### Computed electron affinity, surface energy and ionisation energy across films with (10-10) faces that contain sulfur

This table gathers calculated values of electron affinity, surface energy and ionisation energy for 7 films with (10-10) faces that contain sulfur. The calculations used r2SCAN and were run in the unnamed code.

<table>
<tr><th>crystal</th><th>crystal structure</th><th>film</th><th>electron affinity (eV)</th><th>surface energy (J/m²)</th><th>ionisation energy (eV)</th></tr>
<tr><td>Zn2CdHg3Se3S3(10-10)</td><td>P31m</td><td>18.5 Å</td><td>4.777</td><td>0.27</td><td>5.802</td></tr>
<tr><td>ZnHgS2(10-10)</td><td>P6_3mc</td><td>10.2 Å</td><td>4.661</td><td>0.35</td><td>5.700</td></tr>
<tr><td>In2S3(10-10)</td><td>R-3c</td><td>3.8 Å</td><td>4.340</td><td>0.23</td><td>6.613</td></tr>
<tr><td>CdS(10-10)</td><td>wurtzite</td><td>10.7 Å</td><td>4.316</td><td>0.42</td><td>6.188</td></tr>
<tr><td>ZnS(10-10)</td><td>P6_3mc</td><td>11.1 Å</td><td>3.894</td><td>0.90</td><td>5.349</td></tr>
<tr><td>KBiS2(10-10)</td><td>R-3m</td><td>4.8 Å</td><td>3.429</td><td>0.40</td><td>4.213</td></tr>
<tr><td>Mg2SnS3(10-10)</td><td>P-3m1</td><td>9.8 Å</td><td>3.002</td><td>0.68</td><td>4.345</td></tr>
</table>

In this set, the ionisation energy spans 4.213 eV (KBiS2(10-10)) to 6.613 eV (In2S3(10-10)). As a general tendency, the electron affinity is larger in crystals whose ionisation energy is higher. An exception appears for In2S3(10-10) and Zn2CdHg3Se3S3(10-10), where In2S3(10-10) has the higher ionisation energy (6.613 eV against 5.802 eV) but a smaller electron affinity (4.340 eV against 4.777 eV). Likewise, CdS(10-10) combines a higher ionisation energy than ZnHgS2(10-10) (6.188 eV compared with 5.700 eV) with an electron affinity that is smaller (4.316 eV compared with 4.661 eV).